For 10 crystals that contain zirconium, the formation energy, elastic constant C33 and shear modulus were calculated with MACE-MPA-0 using MACE 0.3.16. The results are given in the table.

```
crystal     structure  formation energy (eV/atom)  C33 (GPa)  shear modulus (GPa)
Zr2CN          P4/mmm                       -1.38      520.5                  180
ZrGeN2         P4/mmm                       -0.46      232.5                   49
ZrHfSn2O6         R3m                       -2.64      146.8                   46
ZrHf2C2N        P-3m1                       -1.30      472.5                  185
Sr2ZrTaO6      P4/mmm                       -3.17      314.2                   76
Zr2SeC       P6_3/mmc                       -1.20      243.9                   88
ZrGeO4          I-4m2                       -2.54      229.0                   53
ZrTaC            P3m1                       -0.59      273.3                   49
Th2ZrO6         P-3m1                       -3.82      303.3                   88
ZrZn4Bi2P2     P4/mmm                       -0.10       91.5                   21
```

Among the listed crystals, the shear modulus is highest for ZrHf2C2N (185 GPa) and lowest for ZrZn4Bi2P2 (21 GPa). For most pairs of crystals in the table, the one with the higher elastic constant C33 also has the higher shear modulus. An exception is Sr2ZrTaO6: its elastic constant C33 is higher than that of Zr2SeC (314.2 GPa against 243.9 GPa), yet its shear modulus is lower (76 GPa against 88 GPa). Averaged over the 3 crystals that contain nitrogen, the shear modulus is 138 GPa, while the other crystals give a mean of 60 GPa.

The calculations give no information on the synthesizability of all of these crystals. Several exist only as computed structures.